Calculated data: density of states near the Fermi level and volume per atom of 7 crystals that contain zirconium. Method: PBE. Program: VASP 6.6.1. Mean atomic mass comes from the formula alone, not from the calculations.

| crystal | DOS within 0.2 eV of the Fermi level (states/eV per atom) | mean atomic mass (u) | volume per atom (Å³) |
|---|---|---|---|
| ZrAl (CsCl type) | 1.143 | 59 | 19.4 |
| ZrTiSi2 (P-6m2) | 0.227 | 49 | 18.0 |
| Zr4HfP3C2 (R-3m) | 0.347 | 66 | 16.1 |
| Zr2Nb2N3 (I4/mmm) | 0.478 | 59 | 12.9 |
| Zr3Nb2C5 (I4/mmm) | 0.300 | 52 | 12.3 |
| Zr2NbMoC4 (R3m) | 0.345 | 52 | 11.9 |
| Zr2NbMo2C5 (I4/mmm) | 0.403 | 53 | 11.6 |

Density of states near the Fermi level ranges from 0.227 states/eV per atom for ZrTiSi2 to 1.143 states/eV per atom for ZrAl. A higher mean atomic mass mostly goes with a higher density of states near the Fermi level in this table. An example that breaks the trend is Zr4HfP3C2, whose mean atomic mass of 66 u is higher than the 59 u of ZrAl, but whose density of states near the Fermi level of 0.347 states/eV per atom is lower than the 1.143 states/eV per atom of ZrAl. The mean density of states near the Fermi level is 0.349 states/eV per atom over the 4 crystals that contain carbon. Over the others it is 0.616 states/eV per atom.

Whether each crystal can be made is not shown by calculations like these. Some may exist only on paper.